## Computed outward shift of the neighbours, defect formation energy and maximum shift of a host atom in point defects in crystals that contain aluminium

The following 12 point defects in crystals that contain aluminium are listed with their outward shift of the neighbours, defect formation energy and maximum shift of a host atom, as calculated with PET-OMat-S+D3(BJ) in the program UPET 0.3.1.

```
crystal     crystal structure                                                    defect  mean outward shift of neighbours (Å)  defect formation energy (eV)  max. shift of a host atom (Å)
Al5GaSb6                 P3m1                Sb vacancy (site 4 of 6), cell of 47 atoms                                  −0.5                          2.80                          1.056
Al2SbAs                 P-4m2                              Sb vacancy, cell of 31 atoms                                  −0.5                          2.48                          0.668
Al2Ga3InN6                 Cm                Al vacancy (site 1 of 2), cell of 35 atoms                                   0.2                          9.62                          0.297
Al3Ga2InN6                 Cm                Al vacancy (site 3 of 3), cell of 35 atoms                                   0.2                          9.52                          0.257
AlIn3O6                    R3         Al-on-In antisite (site 1 of 3), cell of 40 atoms                                  −0.2                         −2.97                          0.242
Li3AlGa2O6               C2/m         Ga-on-Li antisite (site 2 of 2), cell of 36 atoms                                   0.1                          5.68                          0.143
AlBN2                    P3m1  B-on-N antisite (next to 1 Al and 3 B), cell of 36 atoms                                   0.1                          5.00                          0.137
LaYAl2O6                  R32                              La vacancy, cell of 39 atoms                                   0.1                         12.99                          0.092
AlIn5As5P                  Cm         Al-on-As antisite (site 5 of 5), cell of 24 atoms                                   0.0                          2.21                          0.075
ScAlN2                 P4/mmm                              Sc vacancy, cell of 31 atoms                                   0.0                          9.50                          0.070
GaAlAs2                 I-42d                       Ga-on-As antisite, cell of 40 atoms                                   0.0                          2.48                          0.049
TiAlIrRu                 P4mm                       Ru-on-Ir antisite, cell of 32 atoms                                   0.0                          0.26                          0.019
```

- The defect formation energy ranges from −2.97 eV for the Al-on-In antisite in AlIn3O6 to 12.99 eV for the La vacancy in LaYAl2O6.
- The outward shift of the neighbours generally follows the defect formation energy. A higher defect formation energy usually comes with a larger outward shift of the neighbours, though not in every case.
- One counterexample is the Sb vacancy in Al5GaSb6, whose defect formation energy of 2.80 eV is higher than that of the Ru-on-Ir antisite in TiAlIrRu (0.26 eV), although its outward shift of the neighbours, −0.5 Å, is smaller than the 0.0 Å of the Ru-on-Ir antisite in TiAlIrRu.
- Of the crystals listed, 4 contain nitrogen. Their mean defect formation energy is 8.41 eV, while that of the others is 3.24 eV.